Using VASP with PBEsol, I obtained birefringence, minimum direct gap and electronic permittivity for 6 crystals of four elements. These are listed in the table.

| crystal | birefringence, extraordinary less ordinary index | minimum direct gap (eV) | electronic relative permittivity |
|---|---|---|---|
| YScH6O6 (P-6) | 0.1081 | 4.03 | 3.67 |
| Ca2ZrTiO6 (P4mm) | -0.0889 | 3.03 | 4.63 |
| LaYAl2O6 (R32) | -0.0378 | 4.57 | 4.50 |
| NaLiTa2O6 (Fm-3m) | 0.0000 | 2.26 | 5.28 |
| SrMgTi2O6 (P4mm) | -0.1037 | 2.29 | 5.00 |
| Sr2LaNbO6 (Fm-3m) | 0.0000 | 3.10 | 4.67 |

As a rule, the minimum direct gap is smaller where the electronic permittivity is higher, though not in every case. LaYAl2O6 and YScH6O6 are an exception. LaYAl2O6 has the higher electronic permittivity (4.50 against 3.67). Yet its minimum direct gap is larger, at 4.57 eV against 4.03 eV. Of all the crystals, LaYAl2O6 has the largest minimum direct gap, at 4.57 eV, and NaLiTa2O6 has the smallest, at 2.26 eV.